### Results for crystals that contain calcium: minimum direct gap and density

The following table holds calculated values of the minimum direct gap and density for 16 crystals that contain calcium. The calculations were done with PBEsol in GPAW.

```
crystal,structure,minimum direct gap (eV),density (g/cm³)
K2Ca2BrCl5,Cmmm,4.5,2.2
CaHF,half-Heusler,5.0,2.5
Ca2SeS,P-6m2,2.7,2.7
Ca2NCl,P-3m1,2.2,2.9
Ca2ZnH6,I4/mmm,2.0,2.9
Ca2TeS,P-6m2,2.6,3.0
RbCaAs,P4/nmm,1.5,3.3
Ca3SbAs,Pm-3m,0.4,3.3
K2Ca2BiAs,P4mm,1.1,3.4
CaBr2,fluorite,3.7,3.8
Ca3BiP,Pm-3m,0.2,3.9
Ca3ZnO4,Pm-3m,1.2,4.1
SrCaO2,P-6m2,3.3,4.4
CaZrN2,R-3m,1.0,5.1
CaZn2As2,P-3m1,0.4,5.2
CaCd2As2,P-3m1,0.3,5.9
```

The minimum direct gap and the density broadly run in opposite directions: the crystals with a larger minimum direct gap mostly have a lower density. This does not hold for SrCaO2 and Ca3SbAs. The minimum direct gap of SrCaO2 is larger (3.3 eV against 0.4 eV), but its density is higher, at 4.4 g/cm³ against 3.3 g/cm³. Likewise, CaBr2 does not follow the tendency when set beside Ca2ZnH6. At 3.7 eV, its minimum direct gap is larger than the 2.0 eV of Ca2ZnH6, while its density (3.8 g/cm³) is higher than that of Ca2ZnH6 (2.9 g/cm³). A mean minimum direct gap of 0.7 eV is found for the 5 crystals that contain arsenic, compared with 2.6 eV for the rest. Of all crystals listed, CaHF has the largest minimum direct gap, at 5.0 eV, and Ca3BiP the smallest, at 0.2 eV.